## The maximum gap near the Fermi level and maximum atomic spin moment of point defects in crystals that contain antimony

I ran HSE06 calculations in VASP for 17 point defects in crystals that contain antimony, and the table gives the maximum gap near the Fermi level and maximum atomic spin moment that came out of them. The geometries were fixed in advance by a relaxation with PBE, and these calculations used them as they were.

| crystal | crystal structure | defect | max. gap near the Fermi level (eV) | max. spin moment of an atom (μB) |
|---|---|---|---|---|
| AlGaSbAs | Pmm2 | 12.5% Fe | 0.37 | 3.25 |
| AlSb | zinc blende | Al vacancy, cell of 31 atoms | 1.07 | 0.23 |
| Al4SbAsP2 | Pm | 12.5% Si | 0.81 | 0.15 |
| Sb2Te2Se | – | Bi-doped, sheet, cell of 35 atoms | 0.37 | 0.14 |
| GeSb2Te2Se2 | – | Ge-on-Sb antisite (next to 6 Te), sheet, cell of 28 atoms | 0.79 | 0.14 |
| Sb2Te3 | – | 5.56% Si, sheet | 0.50 | 0.14 |
| KBa4Sb3O | Fmmm | La-doped, cell of 36 atoms | 0.89 | 0.13 |
| Al4Sb3P | P-43m | Si-doped, cell of 32 atoms | 1.01 | 0.09 |
| Al4GaSbAs4 | R3m | Al vacancy (site 2 of 4), cell of 29 atoms | 0.59 | 0.09 |
| Al6SbAs5 | P3m1 | Al vacancy (site 4 of 6), cell of 35 atoms | 0.81 | 0.08 |
| Al2SbAs | P3m1 | Al vacancy (next to 3 As and 1 Sb), cell of 35 atoms | 0.80 | 0.07 |
| Ca3SbAs | Pmm2 | 8.33% La, −1% biaxial strain in the (001) plane | 0.66 | 0.06 |
| ScAlSb2 | R3m | Ca-doped, cell of 28 atoms | 1.16 | 0.05 |
| Al5Sb2As2P | Cm | S-doped, cell of 30 atoms | 1.26 | 0.04 |
| InSb | zinc blende | Sb vacancy, cell of 31 atoms | 0.49 | 0.03 |
| Ga4SbAs3 | P-43m | Sb vacancy, cell of 31 atoms | 0.70 | 0.03 |
| Al3Sb2As | Imm2 | Al-on-Sb antisite, −1% biaxial strain in the (001) plane, cell of 30 atoms | 1.01 | 0.03 |

Averaged over the 3 crystals that contain phosphorus, the maximum gap near the Fermi level is 1.03 eV, compared with 0.73 eV for the remaining crystals. If I sort the crystals by maximum atomic spin moment, the maximum gaps near the Fermi level show no clear pattern along the list.